Maximum atomic spin moment, band gap on the k-point mesh and volume per atom of crystals of space group C2/m that contain oxygen

For 17 crystals of space group C2/m that contain oxygen, the maximum atomic spin moment, band gap on the k-point mesh and volume per atom below were calculated with PBE+U using VASP 6.6.1. Zero stands for any gap under 0.1 eV.

```
crystal	max. spin moment of an atom (μB)	gap on the k-point mesh (eV)	volume per atom (Å³)
Cs2CoSe2O6	2.8	3.13	18.4
CsVW2O8	1.8	2.08	20.7
K3GdO3	6.8	2.04	23.1
V3Cu4SbO8	1.9	1.36	13.0
Cs2Na2VO4	1.0	1.31	18.8
Sr6V2ZnO12	0.0	1.28	13.9
Cs2Ti4Cr2O13	2.2	0.97	13.6
Na2Cr2O3F2	2.9	0.97	13.1
Na4Fe3O6	3.7	0.95	14.7
Hf9MnO20	3.2	0.76	12.4
CaV4Fe3O12	3.7	0.75	10.5
CrGe9O20	2.2	0.62	9.8
Ti7Mn2Ag2O19	3.3	0.00	12.0
Sr3Ni10O17	2.0	0.00	11.5
KCr2Ir2O8	2.9	0.00	12.5
Mn2FeBi3O9	4.3	0.00	12.7
CrCoCu2O4	3.0	0.00	10.4
```

Of the crystals, 4 contain caesium. Their mean band gap on the k-point mesh is 1.87 eV, against 0.67 eV for the rest. As a rule, the band gap on the k-point mesh is larger where the volume per atom is larger. The tendency fails for Na4Fe3O6 compared with V3Cu4SbO8: volume per atom 14.7 Å³ against 13.0 Å³, yet band gap on the k-point mesh 0.95 eV against 1.36 eV, so its band gap on the k-point mesh is smaller despite its larger volume per atom.